## Computed Young's modulus and transverse speed of sound of crystals of two elements

The table below lists the Young's modulus and transverse speed of sound of 9 crystals of two elements. All values were calculated with HSE06 in the unnamed code.

```
crystal   structure  Young's modulus (GPa)  transverse speed of sound (km/s)
Al2Ru          Fddd                    299                              4.39
Y2O3           Pnma                    190                              3.53
Cu7Ge         Fm-3m                    142                              2.49
IrW            Pmma                    514                              3.09
VRh3     Cu3Au type                    458                              4.04
NiB            Cmcm                    322                              4.09
BiSb7           R3m                     60                              1.88
IrGe           Pnma                    161                              2.04
AlAg        WC type                    101                              2.39
```

The highest transverse speed of sound in the table was found for Al2Ru, at 4.39 km/s, while the lowest transverse speed of sound was that of BiSb7, at 1.88 km/s. Crystals with a higher Young's modulus tended to have a higher transverse speed of sound as well. An exception to this was IrW: its Young's modulus (514 GPa) was higher than that of Al2Ru (299 GPa), but its transverse speed of sound (3.09 km/s) was lower than that of Al2Ru (4.39 km/s).